## Formation energies calculated for crystals that contain tin

Listed below are the formation energies of 10 crystals that contain tin. The values were calculated with VASP 6.6.1 at the rVV10 level. The values of the mean atomic mass are derived from the composition alone and are not results of the calculations.

| crystal | mean atomic mass (u) | formation energy (eV/atom) |
|---|---|---|
| CdSn3O4 (P4mm) | 66.6 | -1.279 |
| Zr2MoSnS8 (P2/m) | 54.5 | -1.097 |
| Zr2MoSnSe8 (P2/m) | 85.7 | -0.781 |
| TiSn3Se3S5 (P3m1) | 66.8 | -0.601 |
| MoSnS4 (P-6m2) | 57.1 | -0.482 |
| Zr2MoSnTe8 (P2/m) | 118.2 | -0.410 |
| PtSnSe4 (P2/m) | 104.9 | -0.351 |
| Ge3Sn3Te3SeS2 (Cm) | 91.7 | -0.319 |
| WSnSe2S2 (P-3m1) | 87.4 | -0.303 |
| Ge5Sn2PbTe2Se6 (Cm) | 96.0 | -0.273 |

The highest formation energy is found for Ge5Sn2PbTe2Se6 (-0.273 eV/atom), the lowest for CdSn3O4 (-1.279 eV/atom). As a general tendency, crystals whose formation energy is higher also have a higher mean atomic mass. An exception is provided by WSnSe2S2 and Zr2MoSnTe8: WSnSe2S2 has the higher formation energy (-0.303 eV/atom against -0.410 eV/atom), yet its mean atomic mass is lower (87.4 u against 118.2 u). A further exception was found for MoSnS4 and Zr2MoSnSe8. The higher formation energy was obtained for MoSnS4 (-0.482 eV/atom against -0.781 eV/atom), yet its mean atomic mass (57.1 u) is lower than that of Zr2MoSnSe8 (85.7 u). For the series Zr2MoSnS8 -1.097 eV/atom, Zr2MoSnSe8 -0.781 eV/atom, Zr2MoSnTe8 -0.410 eV/atom, obtained by moving one element down its group, each step is accompanied by an increase in formation energy. For the 6 crystals that contain selenium, the formation energy averages -0.438 eV/atom, against -0.817 eV/atom for all other entries.